**Elastic constant C44 and volume per atom in crystals that contain chlorine**

For 10 crystals that contain chlorine I give here the elastic constant C44 and volume per atom. The values come from my own calculations with MACE-MPA-0, run in MACE 0.3.16.

```json
[
  {"crystal": "Cs3ICl2", "structure": "P-6m2", "C44 (GPa)": 4.38, "volume per atom (Å³)": 48.31},
  {"crystal": "Cs2TiCl6", "structure": "Fm-3m", "C44 (GPa)": 4.89, "volume per atom (Å³)": 33.06},
  {"crystal": "CoCl2", "structure": "I-42d", "C44 (GPa)": 5.29, "volume per atom (Å³)": 28.68},
  {"crystal": "Cs2SnCl6", "structure": "Fm-3m", "C44 (GPa)": 5.41, "volume per atom (Å³)": 34.63},
  {"crystal": "Tl3BrCl2", "structure": "P-6m2", "C44 (GPa)": 7.22, "volume per atom (Å³)": 36.49},
  {"crystal": "Y2Ni3SbCl", "structure": "R3m", "C44 (GPa)": 17.14, "volume per atom (Å³)": 18.78},
  {"crystal": "Li6ZnCl8", "structure": "Fm-3m", "C44 (GPa)": 21.21, "volume per atom (Å³)": 18.51},
  {"crystal": "Li6HgCl8", "structure": "Fm-3m", "C44 (GPa)": 21.61, "volume per atom (Å³)": 19.30},
  {"crystal": "Li6CdCl8", "structure": "Fm-3m", "C44 (GPa)": 21.77, "volume per atom (Å³)": 19.08},
  {"crystal": "LaYBr3Cl3", "structure": "P-6", "C44 (GPa)": 26.19, "volume per atom (Å³)": 28.21}
]
```

No crystal here exceeds the elastic constant C44 of LaYBr3Cl3, which is 26.19 GPa, and none falls below that of Cs3ICl2, which is 4.38 GPa. A higher elastic constant C44 mostly goes with a smaller volume per atom in this table. The tendency does not hold for LaYBr3Cl3 and Y2Ni3SbCl: with 26.19 GPa the elastic constant C44 of LaYBr3Cl3 is higher than the 17.14 GPa of Y2Ni3SbCl, while the volume per atom of LaYBr3Cl3, 28.21 Å³, is larger than that of Y2Ni3SbCl, 18.78 Å³. I compared the 3 crystals that contain caesium with the remainder. Their mean elastic constant C44 is 4.89 GPa, that of the others 17.20 GPa. In the series Li6ZnCl8 21.21 GPa, Li6CdCl8 21.77 GPa, Li6HgCl8 21.61 GPa a single element descends its group, and the elastic constant C44 rises at some steps and falls at others.